This table lists the band gap, ionisation energy and electron affinity of 8 sheets that contain indium. The values were calculated with rSCAN in GPAW 26.7.0. Before these calculations, all structures were relaxed with r2SCAN.

| crystal | band gap (eV) | ionisation energy (eV) | electron affinity (eV) |
|---|---|---|---|
| In2SeS | 2.0 | 6.4 | 4.4 |
| GaIn5Te3Se3 | 1.8 | 5.9 | 4.1 |
| InI3 | 2.2 | 6.7 | 4.5 |
| InSe | 1.9 | 6.3 | 4.4 |
| In3TeSeS | 1.8 | 6.1 | 4.3 |
| InCl3 | 4.5 | 8.6 | 4.1 |
| InS | 2.2 | 6.7 | 4.5 |
| InBr3 | 3.5 | 7.7 | 4.2 |

When the band gap is larger, the ionisation energy is usually higher too.